Results for crystals of three elements: density, formation energy and volume per atom

The table lists the density, formation energy and volume per atom of 10 crystals of three elements, calculated with PET-OMat-S in UPET. Only the mean atomic mass comes from the formula. It is not an outcome of the calculations.

```
crystal,structure,density (g/cm³),formation energy (eV/atom),mean atomic mass (u),volume per atom (Å³)
Y3ScHg4,Im-3m,9.278,-0.4887,139.25,24.92
MnNiTe2,R-3m,7.350,-0.0339,92.21,20.83
NiCuTe2,P-3m1,7.997,-0.0935,94.36,19.59
Fe2RuSn3,Imma,8.426,-0.0185,94.81,18.69
TiZnSn,P6_3/mmc,7.095,-0.1049,77.32,18.10
Al4SnC2,R3m,3.766,0.0782,35.81,15.79
MnIrSi,Pnma,10.861,-0.5476,91.75,14.03
Zr2TiC3,Immm,6.060,-0.8401,44.39,12.16
Al2CoNi,Cmmm,6.014,-0.6169,42.90,11.84
Sc6InN7,R-3m,4.875,-1.6400,34.47,11.74
```

Of the crystals in the table, Y3ScHg4 has the largest volume per atom, 24.92 Å³, and Sc6InN7 the smallest volume per atom, 11.74 Å³. The mean atomic mass and the volume per atom mostly rise together: crystals with a higher mean atomic mass usually show a larger volume per atom. The tendency does not hold for Fe2RuSn3 and MnNiTe2. Although Fe2RuSn3 has a higher mean atomic mass (94.81 u, compared with 92.21 u), its volume per atom is smaller: 18.69 Å³ against 20.83 Å³. A nearly equal mean atomic mass, 92.21 u for MnNiTe2 and 91.75 u for MnIrSi, does not mean a similar volume per atom. The values are 20.83 Å³ and 14.03 Å³.